We run r2SCAN calculations in the unnamed code on 11 crystals with the rock-salt structure that contain oxygen and collect their density and volume per atom in the table below. One column is not a calculated result: the mean atomic mass, which we read off the formula.

```
crystal  mean atomic mass (u)  density (g/cm³)  volume per atom (Å³)
VO                       33.5             6.18                   9.0
CuO                      39.8             7.20                   9.2
NiO                      37.3             6.75                   9.2
ZnO                      40.7             6.95                   9.7
TaO                      98.5            14.72                  11.1
CdO                      64.2             8.18                  13.0
GeO                      44.3             5.56                  13.2
HgO                     108.3            12.56                  14.3
SnO                      67.4             6.84                  16.4
SrO                      51.8             5.01                  17.2
PbO                     111.6            10.45                  17.7
```

If we compare any two crystals, the one with the higher mean atomic mass most often has the larger volume per atom as well. Not every pair follows it. TaO has a mean atomic mass of 98.5 u and SrO one of 51.8 u, but the volume per atom of TaO is 11.1 Å³, which is smaller than the 17.2 Å³ of SrO. PbO has the largest volume per atom in the table, 17.7 Å³, and VO has the smallest, 9.0 Å³.